A worked example: mean nearest-neighbour distance and minimum direct gap in crystals of space group C2/m

We calculated the mean nearest-neighbour distance and minimum direct gap of 10 crystals of space group C2/m with PBEsol, running the calculations in VASP. The table gathers the results. The mean atomic mass in the table is not a result of the calculations. It follows directly from the chemical formula.

```
crystal     mean nearest-neighbour distance (Å)  minimum direct gap (eV)  mean atomic mass (u)
CdPb5Te6                                 3.1145                      0.9                 159.5
CdPb5Se6                                 2.9304                      0.6                 135.2
Rb2CaHfSe4                               2.8731                      1.0                  88.2
KHgO                                     2.3974                      1.0                  85.2
Ga2AsP                                   2.3535                      0.6                  61.3
Rb3GaO3                                  2.2523                      2.6                  53.4
Y2Sc2InN5                                2.2759                      1.2                  45.3
TiZnO3                                   1.8555                      3.5                  32.2
Ga2Si2O7                                 1.6888                      3.7                  28.0
Na7LiO4                                  2.1484                      1.3                  19.3
```

Averaged over the 5 crystals that contain oxygen, the minimum direct gap is 2.4 eV, compared with 0.9 eV for the remaining crystals. There is a tendency here, though not a strict law. A larger minimum direct gap generally goes with a smaller mean nearest-neighbour distance. Not every pair follows this rule. Rb2CaHfSe4 has a larger minimum direct gap than Ga2AsP (1.0 eV against 0.6 eV), yet its mean nearest-neighbour distance is larger: 2.8731 Å against 2.3535 Å.